## Calculated surface energy and mean nearest-neighbour distance for films with (010) faces

Calculations with EAM in LAMMPS provide the surface energy and mean nearest-neighbour distance of the 13 films with (010) faces compiled below.

```
crystal,crystal structure,film,surface energy (J/m²),mean nearest-neighbour distance (Å)
W2Mo(010),Fmmm,11.3 Å,2.4,2.72
TaMo4(010),Fmmm,6.8 Å,2.1,2.72
TaWMo(010),Cmmm,13.5 Å,2.3,2.75
TiTa(010),Cmmm,13.9 Å,1.7,2.81
WMo(010),Cmmm,11.3 Å,2.4,2.72
TaAgW3(010),Cm,6.8 Å,1.9,2.71
TiMo(010),Cmmm,4.7 Å,1.8,2.74
AgAu3(010),C2/m,5.7 Å,1.1,2.72
WMo2(010),C2/m,4.4 Å,2.3,2.68
Al3Co2Ag2(010),Cm,5.7 Å,1.3,2.58
NiCu5(010),C2/m,11.3 Å,2.3,2.53
Ta2W2Mo(010),Cm,9.0 Å,2.3,2.73
Fe3Co2(010),Fmmm,7.9 Å,1.7,2.44
```

The table reveals no consistent connection between mean nearest-neighbour distance and surface energy. The mean nearest-neighbour distance ranges from 2.44 Å for Fe3Co2(010) to 2.81 Å for TiTa(010).